The following table contains the calculated gap between filled and empty levels, outward shift of the neighbours and maximum atomic spin moment for 12 fluorine vacancies in crystals that contain fluorine. All values were obtained with PBE in VASP.

```
crystal  crystal structure                                                                defect  gap between filled and empty levels (eV)  mean outward shift of neighbours (Å)  max. spin moment of an atom (μB)
LiF              rock salt                                           F vacancy, cell of 31 atoms                                      1.44                                  0.04                               0.0
AlF3                  R-3c                                           F vacancy, cell of 31 atoms                                      1.19                                 −0.03                               0.1
VF2               P4_2/mnm                                           F vacancy, cell of 23 atoms                                      0.00                                 −0.09                               2.8
Na5LiF6              P-3m1                             F vacancy (site 2 of 3), cell of 35 atoms                                      0.00                                  0.06                               0.0
PbClF               P4/nmm                                           F vacancy, cell of 23 atoms                                      0.26                                 −0.02                               0.1
LiPF6                  R-3   F vacancy, +3% biaxial strain in the (0001) plane, cell of 31 atoms                                      1.81                                 −0.04                               0.3
KH3F4                 R-3c                             F vacancy (next to 1 H), cell of 31 atoms                                      4.52                                 −0.77                               0.4
MgF2              P4_2/mnm  F vacancy, +1.5% biaxial strain in the (001) plane, cell of 23 atoms                                      0.47                                  0.02                               0.0
RhF3                  R-3c                                           F vacancy, cell of 31 atoms                                      0.00                                 −0.04                               0.4
Ca3PbF8              Pm-3m                                           F vacancy, cell of 23 atoms                                      0.70                                 −0.04                               0.2
K3CO3F                R-3c                                           F vacancy, cell of 31 atoms                                      0.26                                  0.06                               0.0
H4NF                P6_3mc                                           F vacancy, cell of 35 atoms                                      0.00                                  0.03                               0.0
```

The maximum atomic spin moment tended to be smaller where the outward shift of the neighbours was larger, with some exceptions. The trend was broken by the F vacancy in VF2 and the F vacancy in KH3F4: although the outward shift of the neighbours was larger for the F vacancy in VF2 (−0.09 Å) than for the F vacancy in KH3F4 (−0.77 Å), the maximum atomic spin moment of the F vacancy in VF2 was larger, at 2.8 μB against 0.4 μB.